**Comparing mean nearest-neighbour distance and formation energy in crystals of three elements**

Here we look at 20 crystals of three elements. For each one, the table gives the mean nearest-neighbour distance and formation energy, calculated with r2SCAN using the unnamed plane-wave code.

| crystal | structure | mean nearest-neighbour distance (Å) | formation energy (eV/atom) |
|---|---|---|---|
| TaV6N7 | R-3 | 1.950 | -1.17 |
| Ti2SN2 | Cmc2_1 | 1.975 | -1.47 |
| NbVO4 | Cmmm | 1.986 | -2.78 |
| TaCuO3 | R-3c | 1.997 | -2.23 |
| MgHg3O4 | P3m1 | 2.100 | -0.84 |
| In6PN5 | P3m1 | 2.195 | -0.05 |
| ZrWN | P4/nmm | 2.217 | -0.23 |
| Zr2HfN3 | Immm | 2.263 | -1.93 |
| RuWN | P4/nmm | 2.302 | -0.07 |
| Y3Sc4N7 | R3m | 2.324 | -2.04 |
| Hf4SiC3 | P6_3/mmc | 2.335 | -1.03 |
| Pt4SiGe | P4/mmm | 2.479 | -0.60 |
| Zn5Cd2Ni5 | P-3m1 | 2.504 | 0.01 |
| Cu6GeSn | Pmm2 | 2.588 | 0.03 |
| W2Si3Ge | Cmmm | 2.607 | -0.18 |
| InCu2Ag | F-43m | 2.717 | 0.08 |
| InCuAu2 | P3m1 | 2.720 | 0.05 |
| YCdGe | P6_3/mmc | 2.826 | -0.52 |
| Cd4HgTe5 | Imm2 | 2.839 | -0.49 |
| Ga2InSn3 | I-4m2 | 2.887 | 0.15 |

The crystal with the highest formation energy is Ga2InSn3 (0.15 eV/atom), and the one with the lowest formation energy is NbVO4 (-2.78 eV/atom). There is a tendency in the table: where the mean nearest-neighbour distance is larger, the formation energy is usually higher as well. It is a tendency, not a strict law, so some crystals may not follow it. One exception is given by Pt4SiGe and In6PN5, with values of mean nearest-neighbour distance of 2.479 Å and 2.195 Å and values of formation energy of -0.60 eV/atom and -0.05 eV/atom. Here the crystal with the larger mean nearest-neighbour distance, Pt4SiGe, has the lower formation energy. Let us look at one more case that does not follow the pattern. For Y3Sc4N7 the mean nearest-neighbour distance is 2.324 Å and for MgHg3O4 it is 2.100 Å, so Y3Sc4N7 has the larger mean nearest-neighbour distance. Even so, its formation energy of -2.04 eV/atom is lower than the value of -0.84 eV/atom for MgHg3O4. TaV6N7 and NbVO4 have nearly the same mean nearest-neighbour distance, 1.950 Å and 1.986 Å, but their formation energy differs clearly: -1.17 eV/atom against -2.78 eV/atom.